The table lists the Fermi velocity and mean nearest-neighbour distance of 7 crystals of three elements, calculated with LDA in GPAW.

```
crystal  structure  mean Fermi velocity (×10⁵ m/s)  mean nearest-neighbour distance (Å)
LiGa2Rh    Heusler                           8.468                                 2.57
MoBC         P-6m2                           5.870                                 1.89
ZrWSi2        Pmmm                           5.490                                 2.61
AlGaRu2    Heusler                           5.215                                 2.57
CdNiPd2       Pmm2                           2.721                                 2.65
NbSeS          R3m                           2.376                                 2.48
CdCuO2        P3m1                           1.920                                 1.98
```

Mean nearest-neighbour distance and Fermi velocity show no consistent trend with respect to each other here. The mean nearest-neighbour distance ranges from 1.89 Å for MoBC to 2.65 Å for CdNiPd2.